This table lists the mean nearest-neighbour distance, density and density of states near the Fermi level of 8 crystals that contain molybdenum, as calculated with BLYP in Quantum ESPRESSO. No calculation is involved in the mean atomic mass, which is taken from the formula. With BLYP, volumes tend to come out slightly too large, so the densities are slightly too low.

```
crystal,structure,mean nearest-neighbour distance (Å),density (g/cm³),mean atomic mass (u),DOS within 0.2 eV of the Fermi level (states/eV per atom)
TiMoN2,P6_3/mmc,2.181,6.91,42.96,0.67
TiMoN2,Pmm2,2.176,6.96,42.96,0.09
MoB2,P6/mmm,1.986,7.11,39.19,0.55
NbMoN2,P6_3/mmc,2.236,8.21,54.22,0.31
AlRu2Mo,Heusler,2.682,9.08,81.27,1.06
TaMoN2,P6_3/mmc,2.229,11.57,76.23,0.29
WMoN2,P-6m2,2.206,11.93,76.95,0.62
W4Mo,C2/m,2.782,16.60,166.26,0.54
```

In most cases, the crystals whose mean atomic mass is higher also have a larger mean nearest-neighbour distance. Compared with NbMoN2, WMoN2 has the higher mean atomic mass (76.95 u against 54.22 u), yet its mean nearest-neighbour distance, at 2.206 Å against 2.236 Å, is smaller. The largest mean nearest-neighbour distance in the table belongs to W4Mo (2.782 Å), the smallest to MoB2 (1.986 Å).